A table of mean nearest-neighbour distance, maximum atomic spin moment and formation energy for crystals that contain cobalt

Below are the mean nearest-neighbour distance, maximum atomic spin moment and formation energy of 16 crystals that contain cobalt. None of these numbers comes from experiment. They were all calculated in SIESTA at the optB88-vdW level.

```
crystal             mean nearest-neighbour distance (Å)  max. spin moment of an atom (μB)  formation energy (eV/atom)
CoCuPt (P3m1)                                      2.56                             1.751                        0.05
CoCuAg (P3m1)                                      2.57                             1.632                        0.30
CoNiRu2 (Cm)                                       2.54                             0.996                        0.13
CoCuAu (P3m1)                                      2.59                             1.675                        0.27
Fe3Co3Pt2 (Pmmm)                                   2.58                             2.809                       -0.10
InCoCu (P3m1)                                      2.58                             1.399                        0.46
CoNiCu2 (Cm)                                       2.44                             1.586                        0.09
MgZnCo2F10 (C2)                                    1.93                             3.062                       -2.43
CoPdSi2 (Pmmn)                                     2.39                             0.329                       -0.29
TiCo2Ni (P4/mmm)                                   2.54                             0.787                       -0.38
Co2NiRu (P4/mmm)                                   2.54                             1.268                        0.14
Co2NiCu (P4/mmm)                                   2.46                             1.669                        0.12
CoAg2Au (Pmm2)                                     2.80                             1.789                        0.28
Ca2CoAg (P4/mmm)                                   2.99                             0.832                       -0.02
AlCo3 (Cu3Au type)                                 2.53                             1.255                       -0.19
Fe3Co3Ni2 (Pmmm)                                   2.47                             2.626                       -0.02
```

Which crystal has the largest maximum atomic spin moment? It is MgZnCo2F10, at 3.062 μB. The smallest belongs to CoPdSi2, at 0.329 μB. Now compare maximum atomic spin moment and formation energy. In this table there is no clear relation between them.